## Results for crystals that contain aluminium: shear modulus, bulk modulus, mean nearest-neighbour distance and elastic constant C11

Calculations with rSCAN in GPAW gave the shear modulus, bulk modulus, mean nearest-neighbour distance and elastic constant C11 listed here for 6 crystals that contain aluminium.

| crystal | structure | shear modulus (GPa) | bulk modulus (GPa) | mean nearest-neighbour distance (Å) | C11 (GPa) |
|---|---|---|---|---|---|
| AlSb | zinc blende | 32.9 | 55.79 | 2.6713 | 87 |
| AlNi | CsCl type | 79.1 | 176.25 | 2.4803 | 226 |
| AlAs | zinc blende | 45.1 | 76.01 | 2.4589 | 117 |
| Al4AsP3 | I-42m | 50.3 | 87.23 | 2.3800 | 133 |
| YAlN2 | P4/mmm | 144.7 | 190.00 | 2.2777 | 388 |
| ScAlN2 | P4/mmm | 185.0 | 233.30 | 2.1505 | 506 |

A larger mean nearest-neighbour distance tended to go with a lower bulk modulus. This did not hold for AlNi and AlAs. AlNi had a larger mean nearest-neighbour distance (2.4803 Å, against 2.4589 Å for AlAs), and yet its bulk modulus was higher: 176.25 GPa against 76.01 GPa. Of all entries, the mean nearest-neighbour distance was largest for AlSb (2.6713 Å) and smallest for ScAlN2 (2.1505 Å).